The table lists the band gaps of 10 crystals of space group C2/m, as calculated at the LDA level with GPAW 26.7.0. The geometries used were obtained from a preceding relaxation with PBE. The column for the mean atomic mass is given by the formula and does not depend on the calculations.

| crystal | mean atomic mass (u) | band gap (eV) |
|---|---|---|
| PtIr | 193.7 | 0.00 |
| FeAu3 | 161.7 | 0.00 |
| Nb2As3P | 73.6 | 0.00 |
| In3Cu5O4 | 60.5 | 0.00 |
| Al3Ag | 47.2 | 0.00 |
| In2Ge2O7 | 44.3 | 1.64 |
| Na2LiCo3O6 | 27.1 | 0.67 |
| Si3GeO8 | 23.7 | 3.46 |
| Na2CO3 | 17.7 | 3.57 |
| Na3LiH8Cl4O4 | 14.5 | 4.68 |

Crystals with a larger band gap tend to have a lower mean atomic mass. In2Ge2O7 goes against this: its band gap is larger than that of Na2LiCo3O6 (1.64 eV against 0.67 eV), yet its mean atomic mass is higher (44.3 u against 27.1 u). For the 6 entries that contain oxygen, the band gap averages 2.34 eV. The remaining entries average 0.00 eV.

The band gaps from LDA are in most cases smaller than those found by measurement.